## Calculated Fermi velocity and density of crystals of space group P4/mmm that contain silicon

For 11 crystals of space group P4/mmm that contain silicon, the Fermi velocity and density were calculated with r2SCAN, using GPAW. The values are given in the table below. Unlike the other columns, the mean atomic mass was not calculated but derived from the formula.

```
crystal,mean Fermi velocity (×10⁵ m/s),mean atomic mass (u),density (g/cm³)
TiPdSi2,4.607,52.61,6.20
Hf2ZnSi,5.456,112.61,10.59
CoRuSi2,4.023,54.04,7.79
ZrTaSi2,4.995,82.09,7.51
MoSiN2,5.895,38.01,6.38
NiRuSi2,5.039,53.98,7.62
HfTaSi2,5.379,103.90,9.61
TaNbSi2,5.942,82.51,8.08
IrRuSi2,3.821,87.36,11.24
Sc2ZnSi,3.107,45.84,4.20
ZrSiC2,7.247,35.83,5.23
```

The highest density in the table is found for IrRuSi2 (11.24 g/cm³), the lowest for Sc2ZnSi (4.20 g/cm³). For most entries, a higher density is accompanied by a higher mean atomic mass. CoRuSi2 and ZrTaSi2 run against this tendency. Although CoRuSi2 has the higher density (7.79 g/cm³, compared with 7.51 g/cm³ for ZrTaSi2), its mean atomic mass of 54.04 u is lower than the 82.09 u of ZrTaSi2. Of the two crystals, ZrTaSi2 has the heavier atoms and is nevertheless the less dense. The cause is the volume per atom, 18.15 Å³ for ZrTaSi2 and 11.51 Å³ for CoRuSi2, which enters the density directly as the denominator of mass over volume per atom.